Comparison of crystals that contain aluminium by band gap, mean nearest-neighbour distance and effective electron mass

We calculated the band gap, mean nearest-neighbour distance and effective electron mass of 14 crystals that contain aluminium with PBE in Quantum ESPRESSO 7.5 and list the results below. The mean atomic mass is not a calculated result but follows directly from the chemical formula.

```
crystal,structure,band gap (eV),mean nearest-neighbour distance (Å),electron mass (mₑ),mean atomic mass (u)
AlGaBP3,C222_1,1.23,2.1342,0.35,33
ScAlO3,R3m,4.03,1.9285,1.61,24
AlGa5N6,Cm,2.08,1.9457,0.19,38
GaAl3As4,P-43m,1.02,2.4829,0.14,56
Al4SbP3,Amm2,0.47,2.4227,0.31,40
AlBiO3,R32,1.32,2.0379,0.58,57
YSc2Al2GaN6,C2,1.22,2.0988,0.42,32
YAlO3,R32,4.15,2.0268,0.49,33
AlGa2P3O12,C2,4.66,1.5911,0.58,25
Al3SbAs2,I-4m2,1.09,2.5309,0.11,59
Al3GaO6,R3,4.56,1.8888,0.37,25
HfAl2PbO6,Imm2,3.12,1.9836,1.15,54
Al2Ga3P5,I-4m2,1.57,2.3840,0.31,42
Al2InN3,P-3m1,2.35,2.1137,0.35,35
```

Ordered by effective electron mass, the crystals fall roughly into the reverse order of mean nearest-neighbour distance. Compared with AlGa5N6, YSc2Al2GaN6 has a larger effective electron mass (0.42 mₑ against 0.19 mₑ) but a larger mean nearest-neighbour distance (2.0988 Å against 1.9457 Å), contrary to the trend. Another counterexample concerns AlBiO3 and Al3GaO6. Although AlBiO3 has the larger effective electron mass of the two (0.58 mₑ versus 0.37 mₑ), its mean nearest-neighbour distance is larger (2.0379 Å versus 1.8888 Å). ScAlO3 has the largest effective electron mass in the table, at 1.61 mₑ, and Al3SbAs2 the smallest, at 0.11 mₑ. Averaged over the 6 crystals that contain oxygen, the effective electron mass is 0.80 mₑ, against 0.27 mₑ for the rest.